## Computed values of ionisation energy, band gap and electron affinity: films that contain arsenic

For each of 8 films that contain arsenic, the table gives ionisation energy, band gap and electron affinity. The values come from calculations with PBE, carried out in VASP. The calculations used structures previously relaxed with LDA.

```
crystal	crystal structure	film	ionisation energy (eV)	band gap (eV)	electron affinity (eV)
LiAsO3(11-20)	R-3	9.6 Å	7.436	2.95	4.483
Ga3AsP2(100)	I-4m2	3.9 Å	5.233	1.73	3.500
GaAlAs2(010)	Cm	9.9 Å	5.260	1.38	3.877
AlGaSbAs(11-20)	P3m1	8.3 Å	5.004	1.05	3.955
Sn2AsI(11-20)	R-3m	4.2 Å	4.370	0.76	3.614
SbAs(11-20)	R3m	6.1 Å	4.609	0.20	4.408
B6AsP2N3(10-10)	P31m	13.0 Å	4.147	0.17	3.978
AlBAs2(11-20)	R3m	12.8 Å	4.685	0.15	4.534
```

The largest band gap in the table belongs to LiAsO3(11-20) (2.95 eV), the smallest band gap to AlBAs2(11-20) (0.15 eV). Where the ionisation energy is higher, the band gap is mostly larger as well. An exception is AlBAs2(11-20): its ionisation energy is higher than that of Sn2AsI(11-20) (4.685 eV against 4.370 eV), but its band gap is smaller (0.15 eV against 0.76 eV).